Table entries give the lattice parameter c, volume per atom and band gap for 7 crystals of space group I4_1/a. These values come from AM05 calculations carried out in SIESTA 5.4.2. The mean atomic mass is determined by the formula and does not depend on the calculations.

```
crystal   c (Å)  volume per atom (Å³)  mean atomic mass (u)  band gap (eV)
RbReO4   13.435                  19.9                 55.95          4.235
HfGeO4   10.481                  10.3                 52.52          3.939
KRuO4    12.958                  17.6                 34.03          0.000
KMoO4    12.054                  16.7                 33.17          0.000
CaSeO4   11.701                  12.6                 30.51          2.789
KCoO4    13.914                  16.5                 27.00          0.298
CaSO4    11.718                  11.5                 22.69          5.875
```

The table shows a tendency for the lattice parameter c to grow as the volume per atom grows. The tendency does not hold for KRuO4 and KCoO4: KRuO4 has the larger volume per atom, 17.6 Å³ against 16.5 Å³, but a smaller lattice parameter c, 12.958 Å against 13.914 Å. Averaged over the 3 crystals that contain potassium, the lattice parameter c is 12.975 Å. The remaining crystals average 11.834 Å.